# Calculated mean nearest-neighbour distances for crystals that contain gallium

I ran PET-OMAD-S calculations in UPET for 8 crystals that contain gallium. The table gives their mean nearest-neighbour distances. Mean atomic mass needs no calculation here. The formula alone gives it.

| crystal | structure | mean nearest-neighbour distance (Å) | mean atomic mass (u) |
|---|---|---|---|
| AlGa3B2P6 | Cm | 2.123 | 37 |
| Al3Ga3Sb2As2P2 | Pc | 2.438 | 62 |
| Ga8SbP5N2 | R3m | 2.217 | 54 |
| GaInSe2 | R-3m | 2.819 | 86 |
| AlGa2BP4 | Pm | 2.167 | 38 |
| Ga2In4AsP5 | Pm | 2.450 | 69 |
| AlGa2As3 | Cc | 2.454 | 65 |
| AlGa | Cmmm | 2.778 | 48 |

Crystals with a larger mean nearest-neighbour distance mostly have a higher mean atomic mass as well. It is a tendency, not a strict rule. Against this, AlGa has a larger mean nearest-neighbour distance than Al3Ga3Sb2As2P2 (2.778 Å against 2.438 Å). Its mean atomic mass, 48 u, is lower than that of Al3Ga3Sb2As2P2, 62 u. GaInSe2 has the largest mean nearest-neighbour distance in the table, at 2.819 Å. AlGa3B2P6 has the smallest, at 2.123 Å. Whether every crystal here can be made is a separate question. These calculations do not answer it, and some of the crystals exist only on paper.